For each of 10 point defects in crystals that contain sodium, the table gives substitution energy and gap between filled and empty levels. The values come from calculations with r2SCAN, carried out in GPAW.

| crystal | crystal structure | defect | substitution energy (eV) | gap between filled and empty levels (eV) |
|---|---|---|---|---|
| Na2MoO4 | spinel | N-doped, cell of 28 atoms | 5.23 | 0.85 |
| NaNO2 | Imm2 | P-doped, cell of 32 atoms | 3.76 | 0.63 |
| KNa4Cl5 | R-3m | Cd-doped, cell of 30 atoms | 3.46 | 0.52 |
| NaNO3 | R-3c | Zn-doped, cell of 40 atoms | 3.17 | 0.09 |
| NaCrSe2 | R-3m | Cd-doped, cell of 28 atoms | 1.94 | 0.26 |
| K2NaGaAs2 | C2/c | Pb-doped, cell of 24 atoms | 1.28 | 0.00 |
| NaSnN | P6_3mc | In-doped, cell of 24 atoms | 0.69 | 0.67 |
| Na5BrCl4 | R-3m | Li-doped, cell of 30 atoms | 0.18 | 5.12 |
| NaAlI4 | Pnma | K-doped, cell of 24 atoms | −0.57 | 4.09 |
| NaYS2 | R-3m | Sr-doped, cell of 28 atoms | −0.78 | 0.00 |

A relation between gap between filled and empty levels and substitution energy cannot be made out from these values. Sr-doped NaYS2 has the lowest substitution energy in the table, at −0.78 eV. The highest substitution energy, 5.23 eV, is found for N-doped Na2MoO4. The defects are neutral. Their energies refer to atoms exchanged with the pure elements.